Point defects in crystals that contain bromine: defect formation energy and maximum shift of a host atom

Below are 14 point defects in crystals that contain bromine with their defect formation energy and maximum shift of a host atom. The values come from calculations with SevenNet-l3i5, run in SevenNet.

| crystal | crystal structure | defect | defect formation energy (eV) | max. shift of a host atom (Å) |
|---|---|---|---|---|
| HfBrN | – | N vacancy, sheet, cell of 23 atoms | 4.4 | 0.061 |
| Li6BrCl5 | P2/m | Li vacancy (site 4 of 4), cell of 23 atoms | 3.9 | 0.192 |
| Li5BrCl4 | Immm | Li vacancy (site 3 of 3), cell of 29 atoms | 3.7 | 0.221 |
| PbSbBrO2 | I4mm | Sb vacancy, cell of 24 atoms | 3.6 | 0.531 |
| SrHBr | P4/nmm | Br vacancy, cell of 23 atoms | 3.1 | 0.070 |
| MoPBr | – | P vacancy, sheet, cell of 35 atoms | 2.3 | 0.102 |
| RbVBr3 | P6_3/mmc | Rb vacancy, cell of 29 atoms | 2.0 | 0.123 |
| BaIBr | – | I vacancy, sheet, cell of 35 atoms | 1.8 | 0.382 |
| CrCoS2Br2 | – | Co vacancy, sheet, cell of 35 atoms | 1.3 | 0.475 |
| Li6PBrO5 | F-43m | Li interstitial, cell of 53 atoms | 0.8 | 0.132 |
| Na6BrCl5 | C2/m | Br-on-Cl antisite (site 1 of 3), cell of 36 atoms | 0.4 | 0.080 |
| LaBr3 | P6_3/m | O interstitial, cell of 25 atoms | -0.1 | 0.957 |
| Li4BrCl3 | R-3m | Cl-on-Br antisite, cell of 32 atoms | -0.5 | 0.082 |
| NaBr | rock salt | Br vacancy, cell of 31 atoms | -1.1 | 0.147 |

The defect formation energy ranges from -1.1 eV for the Br vacancy in NaBr to 4.4 eV for the N vacancy in HfBrN. No clear tendency connects the defect formation energy with the maximum shift of a host atom in these crystals. The defects carry no charge. Their energies refer to the pure elements as the source and sink of atoms.